# Maximum gap near the Fermi level, maximum shift of a host atom and outward shift of the neighbours of point defects in crystals that contain sodium

This table brings together 10 point defects in crystals that contain sodium and reports their maximum gap near the Fermi level, maximum shift of a host atom and outward shift of the neighbours, which we compute with PBE in VASP 6.6.1.

| crystal | crystal structure | defect | max. gap near the Fermi level (eV) | max. shift of a host atom (Å) | mean outward shift of neighbours (Å) |
|---|---|---|---|---|---|
| Na2PtO2 | Immm | Na-on-Pt antisite, −1.2% biaxial strain in the (001) plane, cell of 35 atoms | 1.66 | 0.16 | 0.16 |
| Na2MgSiO4 | Pc | Na vacancy (site 2 of 2), cell of 31 atoms | 3.81 | 0.23 | 0.13 |
| Na3SbSe3 | P2_13 | Se-on-Sb antisite, cell of 28 atoms | 0.69 | 0.18 | 0.11 |
| NaBr | R-3m | Na vacancy, +1.5% biaxial strain in the (111) plane, cell of 31 atoms | 4.07 | 0.10 | 0.10 |
| Na6CdCl8 | Fm-3m | Na vacancy, cell of 29 atoms | 4.16 | 0.10 | 0.08 |
| KNaNbSbO6 | F-43m | Na vacancy, cell of 39 atoms | 2.23 | 0.05 | 0.05 |
| KNaSb2O6 | R3 | Na vacancy, cell of 39 atoms | 2.59 | 0.29 | 0.04 |
| Na2Ag2BrCl3 | Pmm2 | Na-on-Ag antisite (next to 6 Cl), +2.4% biaxial strain in the (001) plane, cell of 32 atoms | 2.28 | 0.08 | 0.02 |
| Na2ZnS2 | Ibam | Zn-on-Na antisite, cell of 30 atoms | 1.31 | 0.13 | −0.04 |
| Na2CO3 | C2/m | O vacancy (site 1 of 2), cell of 35 atoms | 2.93 | 0.43 | −0.23 |

The O vacancy in Na2CO3 has the smallest outward shift of the neighbours of the set and the Na-on-Pt antisite in Na2PtO2 the largest, with −0.23 Å and 0.16 Å. We find no clear connection between the outward shift of the neighbours and the maximum shift of a host atom among these crystals.